**Films with (100) faces compared by ionisation energy and minimum direct gap**

Here are 8 films with (100) faces, each with its ionisation energy and minimum direct gap as calculated by LDA. The calculations were run in CP2K.

| crystal | crystal structure | film | ionisation energy (eV) | minimum direct gap (eV) |
|---|---|---|---|---|
| KLaTi2O6(100) | I-42m | 10.9 Å | 6.56 | 2.38 |
| ZnCd4Se2S3(100) | Imm2 | 8.2 Å | 5.97 | 1.61 |
| Al3AsP2(100) | Pmn2_1 | 7.9 Å | 5.72 | 1.56 |
| GeSn(100) | Pmma | 10.8 Å, H-capped | 4.21 | 0.91 |
| VAlO4(100) | I-4m2 | 5.5 Å | 7.50 | 0.72 |
| Si3Sn(100) | Pmma | 8.0 Å, H-capped | 4.50 | 0.71 |
| SnSiO4(100) | Pmn2_1 | 8.9 Å | 6.68 | 0.51 |
| In3As2P(100) | C2 | 6.3 Å | 5.09 | 0.30 |

Knowing the minimum direct gap of a crystal here tells us little about its ionisation energy. The 3 crystals that contain oxygen have a mean ionisation energy of 6.91 eV, while the rest average 5.10 eV.